Below are 14 films that contain nitrogen with their density of states near the Fermi level and work function. All values were calculated with PBE in CP2K 2026.2. Bear in mind that the structures were relaxed with a different method, PBEsol, before these runs.

| crystal | crystal structure | film | DOS within 0.2 eV of the Fermi level (states/eV per atom) | work function (eV) |
|---|---|---|---|---|
| Hf2Mo2CN(100) | Cmmm | 7.0 Å | 0.91 | 3.74 |
| TiWN2(11-20) | P-6m2 | 7.1 Å | 0.68 | 4.25 |
| HfN(110) | rock salt | 4.8 Å | 0.64 | 3.58 |
| VN(11-20) | WC type | 8.1 Å | 0.61 | 4.05 |
| Zr4CN3(010) | C2/m | 8.0 Å | 0.56 | 3.43 |
| TiNb2CN2(010) | Imm2 | 4.3 Å | 0.55 | 3.06 |
| WMoN(100) | I-4m2 | 8.5 Å | 0.54 | 4.01 |
| Nb5CN4(110) | I4/m | 4.9 Å | 0.49 | 3.50 |
| TaN(10-11) | P-62m | 7.3 Å | 0.43 | 4.15 |
| HfTiCN(11-20) | R3m | 9.4 Å | 0.40 | 3.28 |
| ZrHfCN(11-20) | R3m | 9.7 Å | 0.37 | 3.16 |
| HfNb2CN2(001) | Immm | 9.4 Å | 0.36 | 3.19 |
| Zr2HfN3(001) | I4/mmm | 13.6 Å | 0.32 | 2.10 |
| HfTi2CN2(110) | I4/mmm | 6.6 Å | 0.28 | 3.02 |

There is a general tendency for the density of states near the Fermi level to be higher where the work function is larger. There are exceptions, such as TaN(10-11) compared with HfN(110). The work function is larger for TaN(10-11), at 4.15 eV rather than 3.58 eV, and yet the density of states near the Fermi level is lower, at 0.43 states/eV per atom rather than 0.64 states/eV per atom. Although TiNb2CN2(010) and HfTi2CN2(110) share nearly the same work function, 3.06 eV against 3.02 eV, the density of states near the Fermi level of TiNb2CN2(010) is 0.55 states/eV per atom and that of HfTi2CN2(110) is 0.28 states/eV per atom, a clear difference. TiWN2(11-20) has the largest work function in the table, at 4.25 eV, and Zr2HfN3(001) the smallest, at 2.10 eV. Averaged over the 3 crystals that contain zirconium, the work function is 2.90 eV. For the others it is 3.62 eV.